Band gap and lattice parameter a in a set of crystals of space group P-43m

Listed here are 10 crystals of space group P-43m together with their band gap and lattice parameter a, each value having been calculated at the PW91 level in GPAW.

| crystal | band gap (eV) | a (Å) |
|---|---|---|
| SiGe4Sn3 | 0.00 | 6.05 |
| In4As3P | 0.00 | 6.11 |
| Si4GeC3 | 0.00 | 4.70 |
| In4SbAs3 | 0.00 | 6.28 |
| Si4Ge3C | 0.00 | 5.30 |
| Si3Ge4Sn | 0.18 | 5.75 |
| Si3Ge5 | 0.25 | 5.64 |
| Ga3AlAs4 | 0.50 | 5.75 |
| K4SnTe4 | 0.78 | 7.28 |
| Al3InAs4 | 1.15 | 5.83 |

Although the lattice parameter a of Si3Ge4Sn (5.75 Å) is close to that of Al3InAs4 (5.83 Å), the two differ markedly in band gap, with 0.18 eV and 1.15 eV. Within this set, the band gap does not follow the lattice parameter a in any recognizable way. Those 5 crystals in the table that contain germanium average 0.09 eV in band gap, while the others average 0.49 eV.